Calculations with PBE in GPAW gave the band gap and mean nearest-neighbour distance listed here for 12 crystals of space group P4/mmm that contain chlorine.

| crystal | band gap (eV) | mean nearest-neighbour distance (Å) |
|---|---|---|
| Rb2AgBiCl6 | 0.000 | 2.84 |
| NaAuCl2 | 0.000 | 2.77 |
| K2HgSnCl6 | 0.000 | 2.88 |
| InHCl2 | 0.000 | 2.23 |
| Na2WCl2F4 | 0.000 | 2.29 |
| TaClO2 | 1.183 | 2.08 |
| RbKCd2Cl6 | 1.772 | 2.84 |
| Tl2BrCl | 1.996 | 3.41 |
| Na5ICl4 | 2.850 | 2.95 |
| K5ICl4 | 3.830 | 3.25 |
| Rb5ICl4 | 3.889 | 3.39 |
| Cs5ICl4 | 4.059 | 3.57 |

Crystals with a larger band gap mostly had a larger mean nearest-neighbour distance as well. This did not hold for TaClO2 and Rb2AgBiCl6. TaClO2 had a larger band gap (1.183 eV, against 0.000 eV for Rb2AgBiCl6), and yet its mean nearest-neighbour distance was smaller: 2.08 Å against 2.84 Å.